The table lists 11 point defects in crystals that contain boron. For each, the gap between filled and empty levels and defect formation energy come from PBE calculations run in ABINIT.

| crystal | crystal structure | defect | gap between filled and empty levels (eV) | defect formation energy (eV) |
|---|---|---|---|---|
| Al6GaBN8 | P-42m | N vacancy (next to 3 Al and 1 Ga), cell of 31 atoms | 0.00 | 4.6 |
| BN | wurtzite | Li interstitial, +1.5% biaxial strain in the (0001) plane, cell of 49 atoms | 0.00 | 7.3 |
| Al3GaB2N6 | Cm | Al vacancy (site 2 of 3), cell of 35 atoms | 0.00 | 7.5 |
| AlBN2 | Cm | B-on-Al antisite (4-fold site), cell of 32 atoms | 2.25 | 1.2 |
| B2PN | P3m1 | P-on-B antisite (3-fold site), cell of 36 atoms | 0.09 | 2.6 |
| TaNbB2O8 | I-4m2 | Ta-on-Nb antisite, cell of 48 atoms | 2.95 | -0.8 |
| B6P | R-3m | O interstitial, cell of 29 atoms | 2.26 | -0.6 |
| Al5BP6 | Cm | H interstitial, cell of 37 atoms | 0.36 | 0.2 |
| AlGa3B2P6 | Pm | P-on-Ga antisite (site 3 of 3), cell of 24 atoms | 0.00 | 2.0 |
| B3SbP2 | P3m1 | P vacancy (site 1 of 2), cell of 23 atoms | 0.41 | 3.9 |
| AlB2P3 | P3m1 | Al vacancy, cell of 23 atoms | 0.00 | 1.6 |

- Averaged over the 3 crystals that contain gallium, the gap between filled and empty levels is 0.00 eV, against 1.04 eV for the rest.
- The gap between filled and empty levels and the defect formation energy mostly run opposite: where the gap between filled and empty levels is larger, the defect formation energy tends to be lower.
- The P vacancy in B3SbP2 and the Al vacancy in AlB2P3 go against this. The gap between filled and empty levels of the P vacancy in B3SbP2 is larger (0.41 eV against 0.00 eV), but its defect formation energy is higher (3.9 eV against 1.6 eV).

Defect energies are for neutral defects, with atoms exchanged with the pure elements.